# Crystals of space group P4/mmm and their calculated density, mean nearest-neighbour distance and Fermi velocity

The following table presents calculated values of the density, mean nearest-neighbour distance and Fermi velocity for 13 crystals of space group P4/mmm. The calculations were performed in GPAW 26.7.0 with PBEsol.

| crystal | density (g/cm³) | mean nearest-neighbour distance (Å) | mean Fermi velocity (×10⁵ m/s) |
|---|---|---|---|
| TaPt | 19.624 | 2.7928 | 6.247 |
| GaAgRe2 | 15.471 | 2.6341 | 4.456 |
| CuW | 15.089 | 2.6153 | 4.916 |
| Ni3Pt | 13.151 | 2.4800 | 2.423 |
| GaAuMo2 | 12.358 | 2.7314 | 4.002 |
| TiTaMo2 | 11.015 | 2.7382 | 4.567 |
| FeCo2Ni | 9.030 | 2.4647 | 3.049 |
| AgSn | 8.995 | 3.0629 | 11.833 |
| HgSiSb2 | 8.368 | 3.0297 | 9.489 |
| TiCo2Ni | 8.298 | 2.5129 | 2.374 |
| Cd2TeSe | 7.292 | 2.9018 | 4.848 |
| Ti2AlRu | 6.233 | 2.6609 | 2.233 |
| SiH2Se | 3.361 | 1.8566 | 6.635 |

For the crystals considered here, the density and the mean nearest-neighbour distance vary largely independently of each other. The highest density in the table belongs to TaPt, at 19.624 g/cm³, while the lowest is that of SiH2Se, at 3.361 g/cm³.